## Calculated values of density of states near the Fermi level and change in volume per atom for point defects in crystals that contain aluminium

For 19 point defects in crystals that contain aluminium I calculated the density of states near the Fermi level and change in volume per atom with r2SCAN, running the calculations in the unnamed code. The results are in the table that follows.

| crystal | crystal structure | defect | DOS within 0.4 eV of the Fermi level (states/eV per atom) | change in volume (%) |
|---|---|---|---|---|
| NbAlRu2 | Heusler | Ga-doped, cell of 32 atoms | 0.070 | 0.0 |
| Al4NiPt3 | R3 | Zn-doped, cell of 32 atoms | 0.139 | 1.2 |
| Al5Rh2 | P6_3/mmc | Ir-doped, cell of 28 atoms | 0.156 | 0.4 |
| Zr3Al4C6 | R-3m | 16.7% P | 0.183 | 6.7 |
| AlCo2Si2 | P-3m1 | Cu-doped, cell of 30 atoms | 0.257 | 1.0 |
| MnAl12 | Im-3 | Fe-doped, cell of 52 atoms | 0.274 | -0.1 |
| AlPd | CsCl type | Ge-doped, cell of 32 atoms | 0.322 | 0.4 |
| Al5Ni3 | C2/m | Cd-doped, cell of 32 atoms | 0.380 | 1.5 |
| Mg6AlSn | P-6m2 | Ag-doped, cell of 24 atoms | 0.380 | -1.3 |
| Nb2AlMo2C3 | P6_3/mmc | 25% Cd | 0.417 | 1.0 |
| La2Al2I | P6_3/mmc | 25% S | 0.423 | -2.9 |
| Ti2AlN | P6_3/mmc | P-doped, cell of 32 atoms | 0.434 | 3.6 |
| Ba3Al3Ga2 | P6_3/mmc | Li-doped, cell of 32 atoms | 0.435 | 1.0 |
| AlFeCo2 | Heusler | Cd-doped, cell of 32 atoms | 0.473 | 1.9 |
| TiV7Al4C4 | Pm | 14.3% Nb | 0.500 | 3.1 |
| MnAl | P4/mmm | Ga-doped, cell of 32 atoms | 0.519 | 0.1 |
| AlPt3 | I4/mcm | Ni-doped, cell of 32 atoms | 0.524 | -0.9 |
| AlSi2O6 | C222 | Ge-doped, cell of 36 atoms | 0.553 | -0.7 |
| NbAl2Ni | I-4m2 | 20% Ta | 0.765 | 0.0 |

In this table I see no clear relation between the change in volume per atom and the density of states near the Fermi level. If I take the 3 crystals that contain carbon, their changes in volume per atom average 3.6 %. For the rest of the table the average is 0.3 %. The change in volume per atom ranges from -2.9 % for La2Al2I with 25% S to 6.7 % for Zr3Al4C6 with 16.7% P.